Crystals of space group P4/mmm: calculated elastic constant C12, elastic constant C33, Debye temperature and longitudinal speed of sound

Each of the 20 crystals of space group P4/mmm in the table was calculated with MACE-MPA-0 in MACE, and the columns give the resulting elastic constant C12, elastic constant C33, Debye temperature and longitudinal speed of sound.

```
crystal,C12 (GPa),C33 (GPa),elastic Debye temperature (K),longitudinal speed of sound (km/s)
Rb6BiAs,4.92,13.92,106.31,2.20
HfIr,152.41,284.01,194.89,3.61
AuPd2Sn,109.26,151.90,204.31,3.65
Ge3SnTeSe3,12.18,137.92,247.71,3.98
MnCd2Cu,56.56,102.42,251.61,3.85
Al2Pd9Ge,129.35,197.50,323.29,4.78
TaAlCo2,140.46,258.61,366.28,5.36
Ta2MnFe,164.19,400.43,370.27,5.22
BaNb2PbO6,110.24,257.79,384.05,5.75
TiRuPb2O6,131.07,267.06,398.35,5.55
RbHf2InO6,74.38,302.80,415.24,5.55
Fe5Co4Pt,142.22,254.10,420.55,5.70
V13Co3,158.94,282.04,435.96,6.50
NbAlPb2O6,104.57,247.84,473.06,5.93
Sr2ZrSnO6,110.86,280.54,527.32,6.78
YGaN2,66.60,271.36,537.40,6.74
Sr3Ti2RuO9,114.91,275.31,559.20,7.17
HfCrCN,186.02,543.96,592.86,6.63
Mg2ZnCuO4,128.21,262.44,607.51,7.26
CoNiB2,274.70,536.58,711.84,8.47
```

Of all entries, HfCrCN has the highest elastic constant C33, 543.96 GPa, and Rb6BiAs the lowest, 13.92 GPa. The elastic constant C33 generally follows the elastic constant C12: a higher elastic constant C12 mostly comes with a higher elastic constant C33. Compare Fe5Co4Pt and RbHf2InO6: the elastic constant C12 is 142.22 GPa for Fe5Co4Pt and 74.38 GPa for RbHf2InO6, yet the elastic constant C33 of Fe5Co4Pt, 254.10 GPa, is lower than that of RbHf2InO6, 302.80 GPa. For the 3 crystals that contain hafnium, the mean elastic constant C33 comes to 376.92 GPa. The remaining crystals average 246.93 GPa.

Calculations like these do not tell whether every listed crystal can be made. Some have never been made and exist only on paper.